Calculated shear modulus and density for crystals that contain vanadium

The table lists the shear modulus and density of 9 crystals that contain vanadium, calculated with PBEsol in Quantum ESPRESSO.

| crystal | structure | shear modulus (GPa) | density (g/cm³) |
|---|---|---|---|
| NbVMo | I4mm | 47 | 8.755 |
| VW | CsCl type | 70 | 13.781 |
| YVS4 | I4_1/amd | 20 | 3.190 |
| TaV | CsCl type | 51 | 12.567 |
| TiVRu2 | Heusler | 106 | 9.199 |
| VMo3 | Fm-3m | 112 | 9.595 |
| V2W | cubic Laves | 101 | 11.465 |
| VW3 | Fm-3m | 129 | 16.710 |
| NbV | CsCl type | 18 | 7.827 |

Crystals with a higher shear modulus mostly had a higher density as well. TiVRu2 was an exception when compared with TaV. Its shear modulus was higher, 106 GPa against 51 GPa, and yet its density was lower, 9.199 g/cm³ against 12.567 g/cm³. VW3 had the highest shear modulus in the table (129 GPa), and NbV had the lowest shear modulus (18 GPa). The 3 crystals that contain tungsten had a mean shear modulus of 100 GPa, the others one of 59 GPa.